**Calculated Drude plasma energy and phonon-limited resistivity at 300 K of crystals of space group P6_3/mmc**

The data set covers 15 crystals of space group P6_3/mmc. Their Drude plasma energy and phonon-limited resistivity at 300 K are computed values, from PBEsol calculations run in the unnamed code. Mean atomic mass depends only on the formula, so it is listed as given rather than computed.

```
crystal  Drude plasma energy (eV)  resistivity from phonons at 300 K (μΩ cm)  mean atomic mass (u)
BaZnSi                      2.290                                      68.82                    77
CaIn2                       2.482                                      26.10                    90
LaCuSi                      2.484                                      49.62                    77
Zr2S                        2.733                                      48.31                    72
Sc2In                       2.876                                      65.81                    68
LaZnSi                      3.498                                      49.73                    77
RuB2                        3.582                                      34.66                    41
OsB2                        3.879                                      41.98                    71
SrPtAs                      4.710                                      51.88                   119
ReB2                        6.132                                       5.79                    69
LiAgGe                      6.420                                      21.36                    62
LiAuGe                      6.543                                      20.14                    92
Pt                          6.911                                      16.89                   195
Rh                          8.232                                       7.15                   103
Au                          8.669                                       2.75                   197
```

The values of Drude plasma energy span from 2.290 eV (BaZnSi) up to 8.669 eV (Au). In most cases, the entries with a higher Drude plasma energy are those with a lower phonon-limited resistivity at 300 K. One counter-example is SrPtAs, whose Drude plasma energy of 4.710 eV is higher than the 2.482 eV of CaIn2. Even so, its phonon-limited resistivity at 300 K is higher, at 51.88 μΩ cm compared with 26.10 μΩ cm.